### Density, mean nearest-neighbour distance and birefringence, crystals that contain lithium

The density, mean nearest-neighbour distance and birefringence of 12 crystals that contain lithium were calculated with r2SCAN+D4, using the unnamed code, and are given in the table.

| crystal | structure | density (g/cm³) | mean nearest-neighbour distance (Å) | birefringence, extraordinary less ordinary index |
|---|---|---|---|---|
| LiGaSe2 | I-42d | 4.24 | 2.4376 | 0.082 |
| LiInSe2 | I-42d | 4.47 | 2.5504 | 0.072 |
| LiGaS2 | I-42d | 2.97 | 2.3104 | 0.061 |
| LiAlSe2 | I-42d | 3.48 | 2.4272 | 0.042 |
| LiMg2InS4 | I-42m | 2.75 | 2.4387 | 0.026 |
| LiF | rock salt | 2.73 | 1.9903 | 0.000 |
| NaLi3F4 | Pm-3m | 2.69 | 2.0977 | 0.000 |
| Li3SI | R3 | 2.85 | 2.5241 | 0.000 |
| Na3LiF4 | Pm-3m | 2.80 | 2.2402 | 0.000 |
| Li2O | antifluorite | 2.09 | 1.9748 | 0.000 |
| Li4HN | I4_1/a | 1.25 | 1.9323 | -0.135 |
| LiAlS2 | P6_3/mmc | 2.11 | 2.2863 | -0.276 |

Birefringence is highest for LiGaSe2 (0.082) and lowest for LiAlS2 (-0.276). Crystals with a higher birefringence mostly have a higher density, with some exceptions.

One exception: the birefringence of LiMg2InS4 is higher than that of Li3SI, 0.026 against 0.000, yet its density, 2.75 g/cm³, is lower than 2.85 g/cm³. Crystals that contain selenium (3 of them) average 0.065 in birefringence. The others average -0.036. Birefringence is not monotonic down the group (LiAlSe2 0.042, LiGaSe2 0.082, LiInSe2 0.072).